Listed here are the density and mean nearest-neighbour distance of 14 crystals of three elements, as obtained from PET-OMAD-S calculations run in UPET 0.3.1. One column, the mean atomic mass, comes from the formula rather than from the calculations.

\begin{tabular}{lrrr}
\hline
crystal & density (g/cm³) & mean atomic mass (u) & mean nearest-neighbour distance (Å) \\
\hline
Pt2SnBi (P-6m2) & 13.99 & 179.46 & 2.74 \\
Cu6PtIr3 (P-6m2) & 14.90 & 115.30 & 2.56 \\
Cd4Te3Se (P-43m) & 5.79 & 113.93 & 2.72 \\
LiAuSb (P-43m) & 8.34 & 108.56 & 2.76 \\
FeW2B2 (Immm) & 14.60 & 89.03 & 2.10 \\
GeSn2C (I2\_12\_12\_1) & 6.38 & 80.52 & 2.25 \\
Ca3Zn4Sb4 (Immm) & 5.52 & 78.98 & 2.84 \\
Zr2Al3In3 (P-4m2) & 6.54 & 75.98 & 2.98 \\
TaNb2N3 (C2/m) & 10.76 & 68.13 & 2.16 \\
Zn3SeS2 (I-4m2) & 4.64 & 56.54 & 2.35 \\
Ti2InN (P6\_3/mmc) & 6.66 & 56.14 & 2.30 \\
Sr2Cl2O (Cmmm) & 3.75 & 52.43 & 2.67 \\
Sc5AlN6 (R32) & 3.69 & 27.98 & 2.06 \\
GaB12C2 (R-3m) & 3.17 & 14.90 & 1.69 \\
\hline
\end{tabular}

In most cases, the crystals with a higher mean atomic mass are also those with a higher density. Compare Cd4Te3Se with TaNb2N3. The mean atomic mass of Cd4Te3Se is higher (113.93 u against 68.13 u), while its density is lower (5.79 g/cm³ against 10.76 g/cm³), contrary to the tendency. The volume per atom of Cd4Te3Se is 32.671 Å³, that of TaNb2N3 only 10.513 Å³. This difference accounts for the lower density of Cd4Te3Se, despite its heavier atoms, because density is the mean atomic mass divided by the volume per atom. The highest density in the table belongs to Cu6PtIr3, at 14.90 g/cm³. The lowest belongs to GaB12C2, at 3.17 g/cm³. Cu6PtIr3 and Cd4Te3Se have nearly the same mean atomic mass (115.30 u and 113.93 u) but clearly different density (14.90 g/cm³ and 5.79 g/cm³).